Crystals of space group Amm2: mean nearest-neighbour distance and effective hole mass

The values in the table come from AM05 calculations in SIESTA 5.4.2 and give the mean nearest-neighbour distance and effective hole mass of 11 crystals of space group Amm2.

```
crystal	mean nearest-neighbour distance (Å)	hole mass (mₑ)
Li2NbSbO6	1.915	2.59
CaTiO3	1.977	1.25
PbTiO3	2.009	0.45
BaTiO3	2.067	1.17
NbPb2BiO6	2.079	0.61
KLaZr2O6	2.193	1.40
Al4AsP3	2.390	0.30
Mg4GaInAg2S8	2.424	0.96
ZnCd3TeSe3	2.563	0.18
ZnCd3Te2Se2	2.608	0.16
ZnCd3Te3Se	2.639	0.17
```

The effective hole mass and the mean nearest-neighbour distance largely run against each other: a larger effective hole mass usually comes with a smaller mean nearest-neighbour distance. KLaZr2O6 and PbTiO3 go against this tendency: KLaZr2O6 has the larger effective hole mass (1.40 mₑ against 0.45 mₑ), yet its mean nearest-neighbour distance is larger (2.193 Å against 2.009 Å). The mean nearest-neighbour distance is largest for ZnCd3Te3Se, at 2.639 Å, and smallest for Li2NbSbO6, at 1.915 Å.

These results say nothing about whether each crystal can actually be synthesised. Some exist only as computed structures.